For 11 films that contain tin, mean nearest-neighbour distance, surface energy and work function were computed at the PBE level using VASP and are summarized in the table.

```
crystal         crystal structure    film  mean nearest-neighbour distance (Å)  surface energy (J/m²)  work function (eV)
HfNiSn(110)          half-Heusler   8.6 Å                                2.564                    1.9                 4.2
HfSnO4(100)                  Cmmm   3.4 Å                                2.055                    1.5                 6.1
Ni3Sn(100)                   Pmmn   8.5 Å                                2.557                    1.4                 4.7
Cu3Sn(100)                   Pmmn   6.5 Å                                2.634                    0.9                 4.6
CuAu3Sn4(100)                C2/m   5.5 Å                                2.703                    0.7                 4.5
ZnPtSn2(10-10)              P-3m1  15.2 Å                                2.676                    0.6                 4.2
LaSn3(111)             Cu3Au type   5.6 Å                                3.264                    0.6                 3.7
Sn4P3(10-11)                 R-3m   6.9 Å                                2.669                    0.5                 4.4
Na2AgSn(10-10)           P6_3/mmc   4.2 Å                                2.930                    0.4                 2.9
SnSb(100)                  P4/mmm  18.6 Å                                3.051                    0.4                 4.2
CuAuSn8(010)                 C222  17.7 Å                                2.792                    0.3                 4.0
```

HfSnO4(100) has the largest work function in the table (6.1 eV), and Na2AgSn(10-10) has the smallest work function (2.9 eV). Crystals with a larger mean nearest-neighbour distance tend to have a smaller work function. Compared with HfNiSn(110), CuAu3Sn4(100) has a larger mean nearest-neighbour distance (2.703 Å against 2.564 Å), while its work function is larger (4.5 eV against 4.2 eV).